# Results for films with (110) faces that contain ruthenium: mean nearest-neighbour distance and surface energy

We calculate mean nearest-neighbour distance and surface energy for 9 films with (110) faces that contain ruthenium with SevenNet-0, using SevenNet, and list them below.

<table>
<tr><th>crystal</th><th>crystal structure</th><th>film</th><th>mean nearest-neighbour distance (Å)</th><th>surface energy (J/m²)</th></tr>
<tr><td>CoNiPtRu(110)</td><td>P4mm</td><td>5.6 Å</td><td>2.547</td><td>2.265</td></tr>
<tr><td>Al2NiRu(110)</td><td>P4/mmm</td><td>8.4 Å</td><td>2.466</td><td>1.675</td></tr>
<tr><td>Fe2RuPb(110)</td><td>Heusler</td><td>8.7 Å</td><td>2.488</td><td>0.282</td></tr>
<tr><td>AlRu(110)</td><td>CsCl type</td><td>8.4 Å</td><td>2.506</td><td>2.340</td></tr>
<tr><td>YVRu2(110)</td><td>P4/mmm</td><td>8.7 Å</td><td>2.534</td><td>1.279</td></tr>
<tr><td>Fe2NiRu(110)</td><td>P4/mmm</td><td>6.3 Å</td><td>2.469</td><td>1.807</td></tr>
<tr><td>Al4Co3Ru(110)</td><td>P4/mmm</td><td>4.1 Å</td><td>2.416</td><td>2.241</td></tr>
<tr><td>Al2CoRu(110)</td><td>Heusler</td><td>8.3 Å</td><td>2.464</td><td>2.227</td></tr>
<tr><td>RuSi(110)</td><td>CsCl type</td><td>4.1 Å</td><td>2.417</td><td>0.976</td></tr>
</table>

No clear trend links mean nearest-neighbour distance to surface energy in this table. Of all entries, Fe2RuPb(110) shows the lowest surface energy, 0.282 J/m², and AlRu(110) the highest surface energy, 2.340 J/m². The mean nearest-neighbour distance hardly separates Al4Co3Ru(110) (2.416 Å) from RuSi(110) (2.417 Å), yet the surface energy does: 2.241 J/m² for the first, 0.976 J/m² for the second.